### Maximum shift of a host atom, density of states near the Fermi level and outward shift of the neighbours of point defects in crystals that contain ruthenium

The table lists maximum shift of a host atom, density of states near the Fermi level and outward shift of the neighbours for 8 point defects in crystals that contain ruthenium, calculated with PBEsol in the unnamed code.

```
crystal   crystal structure                                      defect  max. shift of a host atom (Å)  DOS within 0.4 eV of the Fermi level (states/eV per atom)  mean outward shift of neighbours (Å)
ThRu3B2              P6/mmm                Th vacancy, cell of 35 atoms                           0.55                                                       0.66                                -0.039
Ga4Ru3                 C2/m  Ga vacancy (6-fold site), cell of 34 atoms                           0.28                                                       0.73                                -0.077
Ru2WN3                 P3m1  Ru vacancy (site 1 of 4), cell of 47 atoms                           0.27                                                       0.53                                -0.206
ZrRuAs                P-62m                Ru vacancy, cell of 26 atoms                           0.15                                                       0.52                                -0.006
CoRuMo2              P4/mmm         Ru-on-Mo antisite, cell of 32 atoms                           0.05                                                       0.93                                -0.025
ZrRu              CsCl type         Zr-on-Ru antisite, cell of 32 atoms                           0.05                                                       0.50                                 0.052
Nb7Ru                I4/mmm                Ru vacancy, cell of 31 atoms                           0.03                                                       0.95                                -0.005
Al3Ru4Mo             I4/mmm         Ru-on-Mo antisite, cell of 32 atoms                           0.01                                                       0.59                                 0.003
```

Crystals with a larger outward shift of the neighbours mostly have a smaller maximum shift of a host atom. The Th vacancy in ThRu3B2 and the Ru vacancy in Ru2WN3 break the pattern. Outward shift of the neighbours: -0.039 Å for the Th vacancy in ThRu3B2, -0.206 Å for the Ru vacancy in Ru2WN3. Maximum shift of a host atom: 0.55 Å for the Th vacancy in ThRu3B2, 0.27 Å for the Ru vacancy in Ru2WN3, so the maximum shift of a host atom of the Th vacancy in ThRu3B2 is larger.